This table collects calculated work function and surface energy for 10 films with (111) faces, obtained with PBE in PySCF.

| crystal | crystal structure | film | work function (eV) | surface energy (J/m²) |
|---|---|---|---|---|
| Cu(111) | fcc | 8.4 Å | 4.76 | 1.269 |
| Ag(111) | fcc | 16.8 Å | 4.48 | 0.768 |
| In2Au(111) | antifluorite | 15.5 Å | 3.89 | 0.469 |
| Cs2MoCl6(111) | Fm-3m | 18.4 Å | 4.98 | 0.078 |
| TaAg3(111) | Cu3Au type | 9.6 Å | 4.40 | 0.886 |
| La3Sn(111) | Cu3Au type | 11.7 Å | 3.10 | 0.760 |
| W(111) | bcc | 7.4 Å | 4.23 | 3.791 |
| Ag3Au(111) | Cu3Au type | 7.2 Å | 4.69 | 0.760 |
| Ru(111) | fcc | 13.2 Å | 4.97 | 2.430 |
| AgSn2(111) | fluorite | 3.9 Å | 4.18 | 0.347 |

Across the table, knowing the surface energy of a crystal says little about its work function. The surface energy ranges from 0.078 J/m² for Cs2MoCl6(111) to 3.791 J/m² for W(111). With 0.768 J/m² and 0.760 J/m², the surface energy of Ag(111) and La3Sn(111) is almost equal. Their work function differs clearly, 4.48 eV for Ag(111) and 3.10 eV for La3Sn(111).